Here we turn to 8 crystals that contain cobalt. Their Fermi velocity, net spin moment per atom and degree of spin polarisation near the Fermi level, as listed in the table, come from calculations with r2SCAN performed in VASP 6.6.1. Relaxation of the crystal structures had been carried out with PBEsol before the present calculations. As for the mean atomic mass, it follows from the formula alone and is not a product of the calculations.

\begin{tabular}{lrrrrr}
\hline
crystal & structure & mean atomic mass (u) & mean Fermi velocity (×10⁵ m/s) & net moment per atom (μB) & degree of spin polarisation (\%) \\
\hline
CoCuAg2 & P2/m & 84.6 & 6.551 & 0.5 & 32.5 \\
CoAg3 & Pmmm & 95.6 & 5.190 & 0.5 & 46.4 \\
FeCo2Cu & P4/mmm & 59.3 & 4.771 & 1.6 & 46.1 \\
Co2Ni & I4/mmm & 58.9 & 3.813 & 1.4 & 70.8 \\
CoNiCu & I4mm & 60.4 & 3.764 & 0.8 & 57.0 \\
FeCo & I4\_1/amd & 57.4 & 3.069 & 2.2 & 72.8 \\
MnFeCoNi & P2/m & 57.1 & 2.960 & 2.1 & 53.8 \\
Mn2Co & Fmmm & 56.3 & 2.867 & 1.7 & 43.0 \\
\hline
\end{tabular}

A higher Fermi velocity generally goes along with a higher mean atomic mass in this table. The tendency is not without exceptions. Thus CoCuAg2 has a higher Fermi velocity than CoAg3 (6.551 ×10⁵ m/s against 5.190 ×10⁵ m/s), yet its mean atomic mass is lower: 84.6 u compared with 95.6 u.